## Exercise on point defects in crystals that contain manganese: distance to the site's neighbours, change in volume per atom and maximum atomic spin moment

We start from 10 point defects in crystals that contain manganese. For each of them the table gives the distance to the site's neighbours, change in volume per atom and maximum atomic spin moment, calculated at the PBEsol level with VASP.

<table>
<tr><th>crystal</th><th>crystal structure</th><th>defect</th><th>mean distance to neighbours (Å)</th><th>change in volume (%)</th><th>max. spin moment of an atom (μB)</th></tr>
<tr><td>MnHO2</td><td>P2_1/c</td><td>12.5% Zn</td><td>2.096</td><td>-2.504</td><td>3.681</td></tr>
<tr><td>MnWO4</td><td>P2/c</td><td>Nb-doped, cell of 24 atoms</td><td>2.015</td><td>-1.707</td><td>4.155</td></tr>
<tr><td>Mn2CrO4</td><td>C2/c</td><td>N-doped, cell of 28 atoms</td><td>1.937</td><td>-1.206</td><td>4.111</td></tr>
<tr><td>Mn3O4</td><td>I4_1/amd</td><td>Cr-doped, cell of 28 atoms</td><td>1.905</td><td>-0.615</td><td>4.027</td></tr>
<tr><td>Mn2SiS4</td><td>Pnma</td><td>Au-doped, cell of 28 atoms</td><td>2.656</td><td>-0.136</td><td>4.292</td></tr>
<tr><td>MnS</td><td>rock salt</td><td>6.25% Cr</td><td>2.427</td><td>-0.073</td><td>3.905</td></tr>
<tr><td>MnPt3</td><td>Cu3Au type</td><td>Al-doped, cell of 32 atoms</td><td>2.736</td><td>-0.040</td><td>3.670</td></tr>
<tr><td>TiMnNi2O6</td><td>R3</td><td>Co-doped, cell of 40 atoms</td><td>2.020</td><td>0.214</td><td>2.386</td></tr>
<tr><td>Mn3Fe3Co2</td><td>P-4m2</td><td>16.7% Ni</td><td>2.446</td><td>0.256</td><td>2.557</td></tr>
<tr><td>MnAg2SiO4</td><td>P-3m1</td><td>25% Pb, +3% biaxial strain in the (0001) plane</td><td>2.956</td><td>1.997</td><td>2.628</td></tr>
</table>

Of the crystals in the table, Au-doped Mn2SiS4 has the largest maximum atomic spin moment, 4.292 μB, and Co-doped TiMnNi2O6 has the smallest, 2.386 μB. Compare the maximum atomic spin moment with the change in volume per atom: where the first is larger, the second is usually smaller.

A counterexample is found in Au-doped Mn2SiS4 and MnHO2 with 12.5% Zn: 4.292 μB against 3.681 μB in maximum atomic spin moment, so Au-doped Mn2SiS4 has the larger maximum atomic spin moment, but -0.136 % against -2.504 % in change in volume per atom, so its change in volume per atom is larger. MnHO2 with 12.5% Zn (3.681 μB) and Al-doped MnPt3 (3.670 μB) are close in maximum atomic spin moment, yet they stand well apart in change in volume per atom, at -2.504 % and -0.040 %.